### Table of surface energy and mean nearest-neighbour distance for films with (001) faces that contain tungsten

For 8 films with (001) faces that contain tungsten, surface energy and mean nearest-neighbour distance were computed using EAM in LAMMPS, and the results are collected below.

```
crystal,crystal structure,film,surface energy (J/m²),mean nearest-neighbour distance (Å)
W5Mo2(001),C2/m,10.5 Å,2.711,2.686
W2Mo5(001),C2/m,15.7 Å,2.574,2.693
W(001),bcc,20.7 Å,2.721,2.708
W2Mo(001),I4/mmm,9.4 Å,3.211,2.721
WMo(001),Pmmm,15.6 Å,2.408,2.721
TaW6(001),C2/m,21.0 Å,3.017,2.730
AgW2(001),Fmmm,20.8 Å,3.074,2.743
TaW2(001),Fmmm,20.3 Å,2.523,2.755
```

Of all entries, TaW2(001) has the largest mean nearest-neighbour distance (2.755 Å) and W5Mo2(001) the smallest (2.686 Å). Here the surface energy gives no useful hint about the mean nearest-neighbour distance.